Using GPAW 26.7.0 at the HSE06@PBE level, we calculated the band gaps of 11 crystals that contain rubidium. The results are tabulated below. Structural relaxation was carried out separately, using r2SCAN, before the properties were calculated. The mean atomic mass is derived from the formula alone and is included for reference.

<table>
<tr><th>crystal</th><th>structure</th><th>band gap (eV)</th><th>mean atomic mass (u)</th></tr>
<tr><td>RbSb2</td><td>C2/m</td><td>0.8</td><td>109.66</td></tr>
<tr><td>RbAuH2S2</td><td>Pm</td><td>2.2</td><td>58.10</td></tr>
<tr><td>Rb2PdC2</td><td>P-3m1</td><td>2.5</td><td>60.28</td></tr>
<tr><td>RbZnCO3F</td><td>P-6m2</td><td>2.8</td><td>32.84</td></tr>
<tr><td>Rb2S</td><td>antifluorite</td><td>2.9</td><td>67.67</td></tr>
<tr><td>Rb6Br4O</td><td>R-3c</td><td>3.1</td><td>77.13</td></tr>
<tr><td>Rb3NaH4</td><td>Pmmm</td><td>3.3</td><td>35.43</td></tr>
<tr><td>RbLiS</td><td>P4/nmm</td><td>3.8</td><td>41.49</td></tr>
<tr><td>RbLaTa2O7</td><td>P4/mmm</td><td>4.1</td><td>63.48</td></tr>
<tr><td>RbYBr2Cl2</td><td>R3m</td><td>5.6</td><td>67.51</td></tr>
<tr><td>RbSrCl3</td><td>P4/mbm</td><td>6.2</td><td>55.89</td></tr>
</table>

Within this set, knowing the mean atomic mass of a crystal says little about its band gap.